## Crystals that contain iridium: net spin moments per atom

Net spin moments per atom of 8 crystals that contain iridium, from PBEsol calculations in CP2K 2026.2. Geometries come from a relaxation with r2SCAN. Mean atomic mass follows from the formula, not from the calculations. Not all crystals listed here are necessarily possible to make. Some exist only on paper, and calculations like these do not settle the question.

| crystal | structure | net moment per atom (μB) | mean atomic mass (u) |
|---|---|---|---|
| Ca4RhIrO8 | C2/m | 0.00 | 42 |
| Ca2IrSnO6 | P4/mmm | 0.00 | 49 |
| Al6CoPtIr4 | P4/mmm | 0.03 | 99 |
| Al4CoPtIr2 | Cmmm | 0.13 | 93 |
| CoNi2Ir3Si3 | P3m1 | 0.20 | 93 |
| TaIr2MoSi2 | Pmn2_1 | 0.00 | 120 |
| Na2IrO3 | C2/m | 0.16 | 48 |
| NbIr2MoSi2 | Pmn2_1 | 0.10 | 105 |

Crystals that contain cobalt (3 of them) average 0.12 μB in net spin moment per atom, against 0.05 μB for the others. Mean atomic mass and net spin moment per atom show no clear relation in this table.